Calculated density of states near the Fermi level, change in volume per atom and distance to the site's neighbours of point defects in crystals that contain tellurium

We ran r2SCAN calculations in the unnamed plane-wave code for 8 point defects in crystals that contain tellurium and report their density of states near the Fermi level, change in volume per atom and distance to the site's neighbours in the following table.

| crystal | crystal structure | defect | DOS within 0.4 eV of the Fermi level (states/eV per atom) | change in volume (%) | mean distance to neighbours (Å) |
|---|---|---|---|---|---|
| LaTe | rock salt | Y-doped, cell of 32 atoms | 0.7 | −0.9 | 3.15 |
| CdSnTe3 | R3m | 14.3% Sb | 0.5 | 0.2 | 3.11 |
| Ag3BiTe4 | C2/m | Sb-doped, cell of 24 atoms | 0.4 | −0.6 | 3.00 |
| CrTe | NiAs type | 5.56% Br | 0.4 | 0.2 | 2.94 |
| GaIn3Te4 | P-1 | Cd-doped, cell of 32 atoms | 0.4 | −0.5 | 3.06 |
| CdCu2SnTe2Se2 | Fmm2 | As-doped, cell of 32 atoms | 0.3 | −1.5 | 2.47 |
| Re3MoTe4S4 | R3m | Sb-doped, cell of 48 atoms | 0.3 | 3.0 | 2.66 |
| Mg4CdTe4Se | R-3m | As-doped, cell of 30 atoms | 0.2 | −1.6 | 2.77 |

Of all entries, Y-doped LaTe has the largest distance to the site's neighbours (3.15 Å), while As-doped CdCu2SnTe2Se2 has the smallest (2.47 Å). In most cases, the crystal with the higher density of states near the Fermi level also has the larger distance to the site's neighbours. Compare As-doped CdCu2SnTe2Se2 and As-doped Mg4CdTe4Se: As-doped CdCu2SnTe2Se2 has a higher density of states near the Fermi level, 0.3 states/eV per atom against 0.2 states/eV per atom, and still its distance to the site's neighbours of 2.47 Å is smaller than the 2.77 Å of As-doped Mg4CdTe4Se.